# Crystals of space group R3c: formation energy and mean nearest-neighbour distance

Below are formation energy and mean nearest-neighbour distance for 8 crystals of space group R3c. These are calculated values, obtained with PET-OMat-S+D3(BJ) in UPET 0.3.1. The mean atomic mass is not a calculated result. It follows from the formula.

\begin{tabular}{lrrr}
\hline
crystal & formation energy (eV/atom) & mean atomic mass (u) & mean nearest-neighbour distance (Å) \\
\hline
Au3SbS3 & -0.183 & 116 & 2.36 \\
Ag3SbS3 & -0.189 & 77 & 2.43 \\
AlInSe3 & -0.615 & 76 & 2.56 \\
Cu3SbS3 & -0.233 & 58 & 2.27 \\
GaInS3 & -0.637 & 56 & 2.42 \\
ZnSnS3 & -0.530 & 56 & 2.44 \\
AlInS3 & -0.894 & 48 & 2.42 \\
Na3SbS3 & -0.997 & 41 & 2.62 \\
\hline
\end{tabular}

The formation energy ranges from -0.997 eV/atom for Na3SbS3 to -0.183 eV/atom for Au3SbS3. A higher mean atomic mass tends to go with a higher formation energy. This is a tendency, not a strict rule. The tendency does not hold for AlInSe3 and Cu3SbS3. Here AlInSe3 has the higher mean atomic mass, 76 u against 58 u, but a lower formation energy, -0.615 eV/atom against -0.233 eV/atom. Ag3SbS3 and AlInSe3 are close in mean atomic mass (77 u, 76 u) but not in formation energy (-0.189 eV/atom, -0.615 eV/atom).